# Oxygen-doped crystals that contain nitrogen compared by change in volume per atom, distance to the site's neighbours and maximum gap near the Fermi level

Calculations with PBEsol in the unnamed code give the change in volume per atom, distance to the site's neighbours and maximum gap near the Fermi level of the 18 oxygen-doped crystals that contain nitrogen collected in the table.

```
crystal     crystal structure                     defect  change in volume (%)  mean distance to neighbours (Å)  max. gap near the Fermi level (eV)
Mg3BN3                 P4/mmm  O-doped, cell of 56 atoms                 −0.43                            2.179                               0.297
Sc4AlN5                  I4/m  O-doped, cell of 30 atoms                 −0.33                            2.253                               0.316
YN                   P6_3/mmc  O-doped, cell of 48 atoms                 −0.32                            2.384                               0.695
YAl3In2N6                P3m1  O-doped, cell of 48 atoms                 −0.35                            2.267                               0.943
Sc2GaIn2N5                R3m  O-doped, cell of 40 atoms                  0.03                            2.305                               0.986
Al3GaIn2N6                 Cm  O-doped, cell of 36 atoms                  0.72                            2.040                               1.242
CdSiN2                 Pna2_1  O-doped, cell of 32 atoms                  1.04                            1.747                               1.354
Si2Ge3SnN8                 Pm  O-doped, cell of 28 atoms                  1.79                            1.920                               1.426
ScInN2                     Cm  O-doped, cell of 36 atoms                  0.68                            2.190                               1.543
Al2GaInN4               P-42m  O-doped, cell of 32 atoms                  0.93                            2.045                               1.607
Si3Ge3N8                   Cc  O-doped, cell of 28 atoms                  1.38                            1.906                               1.728
Ge3N4                  P6_3/m  O-doped, cell of 42 atoms                  1.39                            1.922                               1.779
Ga3AlN4                  P3m1  O-doped, cell of 32 atoms                  1.22                            2.007                               1.921
Li4HN                  I4_1/a  O-doped, cell of 60 atoms                 −0.34                            2.059                               1.960
Al4GaInN6                  Cm  O-doped, cell of 48 atoms                  0.79                            2.008                               2.021
NaLiAsPN4                 I-4  O-doped, cell of 32 atoms                  1.17                            1.758                               2.130
Li5NCl2                  R-3m  O-doped, cell of 32 atoms                  0.21                            2.099                               2.200
ScAlN2                   P3m1  O-doped, cell of 36 atoms                 −0.07                            1.999                               3.144
```

By and large, the distance to the site's neighbours falls as the change in volume per atom rises in this table, so that a larger change in volume per atom usually means a smaller distance to the site's neighbours. Compare O-doped YN with O-doped Mg3BN3. The change in volume per atom of O-doped YN is −0.32 %, that of O-doped Mg3BN3 −0.43 %, and yet the distance to the site's neighbours of O-doped YN (2.384 Å) is larger than that of O-doped Mg3BN3 (2.179 Å).